## Calculated c-axis Drude plasma energy and mean nearest-neighbour distance of crystals of two elements

To get a feel for how such data can be read, we start from a table of 6 crystals of two elements. Their c-axis Drude plasma energy and mean nearest-neighbour distance were calculated with BEEF-vdW in VASP.

| crystal | c-axis Drude plasma energy (eV) | mean nearest-neighbour distance (Å) |
|---|---|---|
| RuMo2 (I4/mmm) | 6.453 | 2.687 |
| Ti2N (CdI2 type) | 4.133 | 2.100 |
| Nb2Ru (I4/mmm) | 4.922 | 2.777 |
| Ta2Ru (I4/mmm) | 4.627 | 2.774 |
| Hf2N (CdI2 type) | 4.383 | 2.266 |
| Zr2N (CdI2 type) | 4.120 | 2.289 |

There is a clear trend between the mean nearest-neighbour distance and the c-axis Drude plasma energy. On the whole, the crystals with a larger mean nearest-neighbour distance also show a higher c-axis Drude plasma energy. Not every pair follows the trend, however. Nb2Ru has a larger mean nearest-neighbour distance than RuMo2, with 2.777 Å compared with 2.687 Å, but its c-axis Drude plasma energy of 4.922 eV is lower than the 6.453 eV of RuMo2.

If we separate the crystals that contain ruthenium from the others, we find a mean c-axis Drude plasma energy of 5.334 eV for these 3 and 4.212 eV for the remaining ones. Reading down the column, we find that the c-axis Drude plasma energy is highest for RuMo2, at 6.453 eV, and lowest for Zr2N, at 4.120 eV. The series Ti2N 4.133 eV, Zr2N 4.120 eV, Hf2N 4.383 eV replaces one element by the next one down its group, but the c-axis Drude plasma energy does not change in one direction throughout.